### Calculated density, formation energy and density of states near the Fermi level of crystals of two elements

Calculations with optB86b-vdW, run in VASP 6.6.1, provide the density, formation energy and density of states near the Fermi level of the 8 crystals of two elements listed below.

\begin{tabular}{lrrr}
\hline
crystal & density (g/cm³) & formation energy (eV/atom) & DOS within 0.2 eV of the Fermi level (states/eV per atom) \\
\hline
Si2Sn (I4/mmm) & 4.9 & 0.36 & 0.47 \\
TcO2 (P4\_2/mnm) & 6.8 & -1.62 & 0.65 \\
TiCo (CsCl type) & 6.9 & -0.42 & 1.19 \\
PdSi (NiAs type) & 7.1 & -0.37 & 0.51 \\
ZrTe (Pnma) & 7.5 & -0.92 & 0.40 \\
NbN (P6\_3/mmc) & 8.1 & -1.08 & 0.57 \\
AlW (Cmme) & 11.1 & 0.10 & 0.59 \\
Ta3W5 (Im-3m) & 18.4 & -0.10 & 0.49 \\
\hline
\end{tabular}

In these data the density of states near the Fermi level shows no consistent dependence on the density.